# Net spin moments per atom of crystals that contain iron

The net spin moments per atom of 8 crystals that contain iron were calculated with PBEsol. The program was SIESTA 5.4.2. The results are in the table. Before these calculations, the structures had been relaxed with PBE. Unlike the other values, the mean atomic mass follows directly from the formula.

| crystal | net moment per atom (μB) | mean atomic mass (u) |
|---|---|---|
| Fe3CoNi2 (C2/m) | 1.78 | 57.31 |
| AlFe2Co3 (P4/mmm) | 1.62 | 52.58 |
| FeNi2Pt (P3m1) | 1.11 | 92.08 |
| AlFeNiAg (F-43m) | 0.80 | 62.35 |
| TaFe2 (P6_3/mmc) | 0.79 | 97.55 |
| Sr2MnFeO6 (Fm-3m) | 0.70 | 38.20 |
| FeSnBi2O6 (Cm) | 0.41 | 68.85 |
| La2AlFeO6 (P4/mmm) | 0.25 | 45.66 |

Is the mean atomic mass related to the net spin moment per atom here? The table shows no clear link. Now group the crystals. Those that contain oxygen number 3. Their net spin moment per atom averages 0.45 μB, against 1.22 μB for the others.